# On the mean nearest-neighbour distance, density and band gap of crystals of space group I-4m2

We calculated the mean nearest-neighbour distance, density and band gap of 13 crystals of space group I-4m2 with optB88-vdW in CP2K 2026.2. The table reports the results. The mean atomic mass in the table comes from the chemical formula, not from the calculations.

```
crystal    mean nearest-neighbour distance (Å)  mean atomic mass (u)  density (g/cm³)  band gap (eV)
TlAuSe2                                 2.7565                   140             8.67           0.00
KNbCl6                                  2.5092                    43             2.46           1.89
Al2GaP3                                 2.3802                    36             2.87           1.78
Al2GaN3                                 1.9144                    28             4.16           3.14
GeSb2Se4                                2.8699                    90             5.42           0.00
GeSb2Te4                                3.0621                   118             5.84           0.00
LuScAs2O8                               1.8040                    41             5.57           3.46
AlGa4Sb5                                2.7036                    91             4.98           0.00
Zn2CdSeS2                               2.4337                    64             4.58           1.10
Hf2TiSiO8                               1.7846                    47             6.78           3.60
Al3As2P                                 2.4389                    44             3.21           1.72
Al2GaAs3                                2.4845                    58             4.06           1.07
AlGa4N5                                 1.9529                    38             5.37           1.85
```

Consider Al2GaN3 3.14 eV, Al2GaP3 1.78 eV, Al2GaAs3 1.07 eV. These crystals differ in a single element from one group, and their band gap drops with every step down the group. On the whole, the crystals with the larger mean nearest-neighbour distance are those with the smaller band gap. Compare KNbCl6 with Zn2CdSeS2. The mean nearest-neighbour distance is 2.5092 Å for KNbCl6 and 2.4337 Å for Zn2CdSeS2. The band gap, however, is 1.89 eV for KNbCl6 and 1.10 eV for Zn2CdSeS2, so it is larger for KNbCl6. A mean band gap of 0.00 eV holds for the 3 crystals that contain antimony. The rest have a mean of 1.96 eV.